### Computed density of states near the Fermi level, density and volume per atom for a set of crystals of two elements

Calculated values (r2SCAN, GPAW) of the density of states near the Fermi level, density and volume per atom are tabulated for 10 crystals of two elements.

| crystal | DOS within 0.2 eV of the Fermi level (states/eV per atom) | density (g/cm³) | volume per atom (Å³) |
|---|---|---|---|
| AuI (Cmcm) | 0.27 | 9.23 | 29.1 |
| Zr2Al (I4/mcm) | 1.00 | 5.52 | 21.0 |
| BaSi (Cmcm) | 0.25 | 4.31 | 31.9 |
| K2Au3 (Immm) | 0.20 | 8.17 | 27.2 |
| ZrTe (Pnma) | 0.39 | 7.37 | 24.7 |
| LiAg (Cmcm) | 0.26 | 5.66 | 16.8 |
| LaI (NiAs type) | 0.47 | 6.56 | 33.6 |
| NaHg2 (cubic Laves) | 0.37 | 9.03 | 26.0 |
| CuSe (rock salt) | 0.51 | 7.08 | 16.7 |
| MgZn2 (cubic Laves) | 0.21 | 5.34 | 16.1 |

The density of states near the Fermi level does not follow the volume per atom in any clear way here. Density of states near the Fermi level: maximum for Zr2Al (1.00 states/eV per atom), minimum for K2Au3 (0.20 states/eV per atom).